PET-OMat-S calculations in UPET 0.3.1 supply the defect formation energy and outward shift of the neighbours for the 15 point defects in crystals that contain tin of this table.

\begin{tabular}{lrrrr}
\hline
crystal & crystal structure & defect & defect formation energy (eV) & mean outward shift of neighbours (Å) \\
\hline
SnPbB2O6 & R-3 & B vacancy, cell of 39 atoms & 9.67 & 0.12 \\
Hf2SnC & P6\_3/mmc & Sn-on-Hf antisite, cell of 32 atoms & 4.35 & 0.09 \\
MgSnO3 & R-3 & Mg-on-Sn antisite, cell of 40 atoms & 1.98 & 0.01 \\
Zn2GeSnN4 & Pc & N vacancy (site 1 of 4), cell of 31 atoms & 1.55 & 0.02 \\
PtSn2 & fluorite & Sn-on-Pt antisite, cell of 24 atoms & 0.81 & 0.16 \\
SnAs & rock salt & Sn-on-As antisite, cell of 32 atoms & 0.53 & 0.08 \\
GeSn & P3m1 & Ge vacancy (site 2 of 3), cell of 23 atoms & 0.49 & -0.53 \\
Ag2AuSn & P4/mmm & Au vacancy, cell of 31 atoms & 0.38 & -0.03 \\
SiGeSn2 & P3m1 & Sn-on-Ge antisite (next to 1 Si and 3 Sn), cell of 32 atoms & 0.27 & 0.12 \\
Si4Ge5Sn & Cm & Sn-on-Si antisite (site 4 of 4), cell of 30 atoms & 0.18 & 0.18 \\
Si2Ge3Sn & P3m1 & Si-on-Ge antisite (site 4 of 6), cell of 48 atoms & 0.08 & -0.04 \\
Ge4Sn & C2/m & Sn-on-Ge antisite (site 2 of 4), cell of 30 atoms & -0.04 & 0.13 \\
SiGe2Sn & R3m & Sn-on-Si antisite (site 2 of 2), cell of 32 atoms & -0.09 & 0.15 \\
Fe3Sn & Fm-3m & Fe-on-Sn antisite, cell of 32 atoms & -0.40 & -0.17 \\
Si3Sn3N8 & Pm & Si-on-Sn antisite (site 2 of 3), cell of 28 atoms & -3.80 & -0.25 \\
\hline
\end{tabular}

Of the crystals listed, the Sn-on-Si antisite in Si4Ge5Sn has the largest outward shift of the neighbours, at 0.18 Å, and the Ge vacancy in GeSn the smallest, at -0.53 Å. In this table, the defect formation energy and the outward shift of the neighbours show no clear relation.